Below are the outward shift of the neighbours and defect formation energy of 11 point defects in crystals that contain scandium. These were computed, not measured. We used MACE-MPA-0 as run in MACE.

<table>
<tr><th>crystal</th><th>crystal structure</th><th>defect</th><th>mean outward shift of neighbours (Å)</th><th>defect formation energy (eV)</th></tr>
<tr><td>Y2ScAlO6</td><td>R-3</td><td>Y vacancy, cell of 39 atoms</td><td>0.232</td><td>11.081</td></tr>
<tr><td>LaYSc2O6</td><td>R3</td><td>Sc vacancy (site 1 of 2), cell of 29 atoms</td><td>0.263</td><td>9.909</td></tr>
<tr><td>Y2Sc3InN6</td><td>C2/m</td><td>Sc vacancy (site 1 of 2), cell of 23 atoms</td><td>0.162</td><td>8.121</td></tr>
<tr><td>Sc3InN4</td><td>I4/mmm</td><td>Sc vacancy (site 2 of 2), cell of 31 atoms</td><td>0.115</td><td>7.928</td></tr>
<tr><td>ScGa2InO6</td><td>R3</td><td>Ga vacancy (site 2 of 2), cell of 39 atoms</td><td>0.189</td><td>7.665</td></tr>
<tr><td>Y2ScGaN4</td><td>R3m</td><td>Y vacancy (site 1 of 2), cell of 31 atoms</td><td>0.145</td><td>6.497</td></tr>
<tr><td>Sc3AlN4</td><td>R-3m</td><td>N vacancy (next to 6 Sc), cell of 31 atoms</td><td>0.076</td><td>3.723</td></tr>
<tr><td>Sc2CS</td><td>R3m</td><td>Sc vacancy (13-fold site), cell of 27 atoms</td><td>0.337</td><td>3.645</td></tr>
<tr><td>Sc2PBr3</td><td>P4/mmm</td><td>P-on-Br antisite (2-fold site), cell of 24 atoms</td><td>−0.121</td><td>3.406</td></tr>
<tr><td>Sc2GaIn2N5</td><td>Cm</td><td>N vacancy (site 2 of 5), cell of 29 atoms</td><td>0.004</td><td>1.750</td></tr>
<tr><td>Sc2Te2Se</td><td>P-6m2</td><td>Se-on-Te antisite, cell of 35 atoms</td><td>−0.145</td><td>−0.374</td></tr>
</table>

The largest outward shift of the neighbours belonged to the Sc vacancy in Sc2CS. It came to 0.337 Å. The smallest belonged to the Se-on-Te antisite in Sc2Te2Se, at −0.145 Å. A higher defect formation energy generally went with a larger outward shift of the neighbours. This was a tendency, not a strict rule.

An exception appeared with the Sc vacancy in Y2Sc3InN6. Its defect formation energy of 8.121 eV exceeded the 3.645 eV of the Sc vacancy in Sc2CS. Its outward shift of the neighbours of 0.162 Å was nonetheless smaller than that of the Sc vacancy in Sc2CS, which was 0.337 Å. The mean outward shift of the neighbours was 0.228 Å for the 3 crystals that contain oxygen. It was 0.072 Å for all other crystals. All defects were neutral. Atoms were exchanged with the pure elements to get the energies.